Below are band gaps of 6 crystals of space group R3m that contain selenium. The values come from LDA (VWN) calculations run in FLEUR. Before this step, each structure was relaxed with PBE+D3(BJ). The mass column is derived from the formula alone.

```
crystal,mean atomic mass (u),band gap (eV)
WSe2,113.93,0.85
InSbTeSe2,104.42,0.21
BiSbTe2Se,132.98,0.16
TiSeS,52.97,0.00
SnSeS,76.58,0.00
ReSeS,99.08,0.00
```

Mean band gap: 0.00 eV for the 3 crystals that contain sulfur, 0.41 eV for the rest. In most pairs of crystals, the one with the higher mean atomic mass also has the larger band gap. The tendency does not hold for BiSbTe2Se and WSe2. Despite a higher mean atomic mass (132.98 u against 113.93 u), BiSbTe2Se has a smaller band gap, 0.16 eV against 0.85 eV. Calculated with LDA (VWN), band gaps usually come out smaller than in experiment.